Longitudinal speed of sound, volume per atom, Young's modulus and Poisson's ratio for crystals that contain mercury

The table lists 8 crystals that contain mercury with their longitudinal speed of sound, volume per atom, Young's modulus and Poisson's ratio. All values were calculated with PBEsol in the unnamed code.

| crystal | longitudinal speed of sound (km/s) | volume per atom (Å³) | Young's modulus (GPa) | Poisson's ratio |
|---|---|---|---|---|
| HgP4 (P2_1/c) | 3.810 | 20.8 | 54.5 | 0.308 |
| Zn3Hg2Se5 (Imm2) | 3.633 | 24.7 | 58.5 | 0.334 |
| ZnCdHgSe3 (P3m1) | 3.454 | 26.4 | 46.5 | 0.357 |
| CdHgSeS (Pmm2) | 3.398 | 26.7 | 41.8 | 0.375 |
| Cd3HgTeSe2S (Cm) | 3.360 | 28.8 | 39.6 | 0.369 |
| ZnCdHgTe3 (P3m1) | 3.146 | 32.1 | 42.7 | 0.337 |
| HgZnTe2 (R3m) | 3.143 | 31.1 | 47.0 | 0.326 |
| Hg2SeS (Cm) | 3.067 | 27.1 | 39.9 | 0.378 |

The largest value of the longitudinal speed of sound is 3.810 km/s, for HgP4. The smallest is 3.067 km/s, for Hg2SeS. Crystals with a higher longitudinal speed of sound mostly have a smaller volume per atom. This is a tendency, and exceptions occur. ZnCdHgTe3 and Hg2SeS form an exception. The longitudinal speed of sound of ZnCdHgTe3 is 3.146 km/s, against 3.067 km/s for Hg2SeS. The volume per atom of ZnCdHgTe3 is 32.1 Å³, which is larger than the 27.1 Å³ of Hg2SeS. Split the table by whether the crystals contain tellurium. The 3 that do have a mean longitudinal speed of sound of 3.216 km/s. The others average 3.472 km/s.